Worked example: minimum optical phonon frequency, minimum direct gap and bulk modulus of crystals that contain tin

We start with a table of 12 crystals that contain tin. Its columns show the minimum optical phonon frequency, minimum direct gap and bulk modulus, each calculated with the unnamed code at the rVV10 level.

| crystal | min. optical phonon at Γ (cm⁻¹) | minimum direct gap (eV) | bulk modulus (GPa) |
|---|---|---|---|
| BaSnO2 (P4mm) | 126 | 1.355 | 52.92 |
| SnO (P4/nmm) | 108 | 2.034 | 39.32 |
| PtSnS4 (P2/m) | 97 | 1.087 | 44.62 |
| PtSnSe2S2 (C2/m) | 78 | 0.878 | 37.70 |
| GeSnS2 (Pmc2_1) | 39 | 1.347 | 31.75 |
| Pt2Sn3S10 (C2/m) | 36 | 1.101 | 38.86 |
| SnAs2H22C16Br6F2 (P-1) | 27 | 1.568 | 10.63 |
| GeSnSe2 (Pmc2_1) | 25 | 0.909 | 28.69 |
| AlSnTe3 (P-31m) | 21 | 0.419 | 27.08 |
| PtSn3S8 (P-3m1) | 20 | 1.242 | 40.58 |
| SnI2 (R-3m) | 19 | 1.560 | 17.18 |
| SnPb2I6 (P-3m1) | 16 | 1.781 | 17.51 |

As a rule, crystals with a higher minimum optical phonon frequency also have a higher bulk modulus, though there are exceptions. Not every pair follows this. The bulk modulus of GeSnS2 (31.75 GPa) is lower than that of PtSn3S8 (40.58 GPa), even though GeSnS2 has a higher minimum optical phonon frequency, 39 cm⁻¹ against 20 cm⁻¹.